**Maximum atomic spin moment, change in volume per atom and maximum gap near the Fermi level of indium-doped crystals**

For 20 indium-doped crystals, the maximum atomic spin moment, change in volume per atom and maximum gap near the Fermi level were calculated with PBEsol in the unnamed plane-wave code, and the table gathers the results.

| crystal | crystal structure | defect | max. spin moment of an atom (μB) | change in volume (%) | max. gap near the Fermi level (eV) |
|---|---|---|---|---|---|
| CuSnF6 | P-1 | In-doped, cell of 32 atoms | 0.876 | -2.4 | 1.96 |
| NiSnF6 | R-3 | In-doped, cell of 32 atoms | 1.831 | -0.2 | 1.08 |
| SrTiO3 | cubic perovskite | In-doped, cell of 40 atoms | 0.420 | -0.1 | 0.67 |
| ZnCdSn2O6 | R3 | In-doped, cell of 40 atoms | 0.079 | 0.2 | 1.15 |
| BaCaW2O8 | I-4 | In-doped, cell of 48 atoms | 0.274 | 0.3 | 1.88 |
| MgSnO3 | R-3 | In-doped, cell of 40 atoms | 0.103 | 0.5 | 2.62 |
| PbTiO3 | P4mm | In-doped, cell of 30 atoms | 0.172 | 1.1 | 0.99 |
| TiZnO3 | R3c | In-doped, cell of 40 atoms | 0.108 | 1.4 | 2.81 |
| TiNiO3 | R-3 | In-doped, cell of 40 atoms | 1.430 | 2.4 | 0.80 |
| ZrSiO4 | I4_1/a | In-doped, cell of 60 atoms | 0.073 | 2.4 | 4.21 |
| Sc2Ge2O7 | C2/m | In-doped, cell of 33 atoms | 0.204 | 2.6 | 3.81 |
| MgGeN2 | Pna2_1 | In-doped, cell of 32 atoms | 0.133 | 2.6 | 2.35 |
| Mg2SiO4 | P-3m1 | In-doped, cell of 42 atoms | 0.159 | 2.6 | 4.03 |
| HfTi3O8 | C222 | In-doped, cell of 36 atoms | 0.416 | 2.6 | 2.11 |
| MgMoO4 | C2/m | In-doped, cell of 24 atoms | 0.176 | 3.3 | 3.41 |
| Si3CO8 | C2 | In-doped, cell of 48 atoms | 0.162 | 3.7 | 4.57 |
| GeO2 | P4_12_12 | In-doped, cell of 24 atoms | 0.198 | 4.3 | 3.01 |
| CaGe2O5 | P-1 | In-doped, cell of 32 atoms | 0.198 | 5.0 | 2.72 |
| SiGe3O8 | C2 | In-doped, cell of 24 atoms | 0.167 | 5.4 | 3.43 |
| MgF2 | P4_2/mnm | In-doped, cell of 24 atoms | 0.160 | 6.7 | 4.19 |

As a rule, though not without exceptions, the change in volume per atom is larger where the maximum gap near the Fermi level is larger. One pair that goes against it is In-doped ZrSiO4 and In-doped CaGe2O5. Although In-doped ZrSiO4 has the larger maximum gap near the Fermi level, 4.21 eV compared with 2.72 eV, its change in volume per atom of 2.4 % is smaller than the 5.0 % of In-doped CaGe2O5. The same holds for In-doped CuSnF6 compared with In-doped TiNiO3. Although In-doped CuSnF6 has a larger maximum gap near the Fermi level (1.96 eV versus 0.80 eV), its change in volume per atom of -2.4 % is smaller than the value of 2.4 % for In-doped TiNiO3. A mean maximum gap near the Fermi level of 4.06 eV for the 4 crystals that contain silicon stands against 2.22 eV for all the others. Of all the crystals listed, In-doped Si3CO8 has the largest maximum gap near the Fermi level (4.57 eV) and In-doped SrTiO3 the smallest maximum gap near the Fermi level (0.67 eV).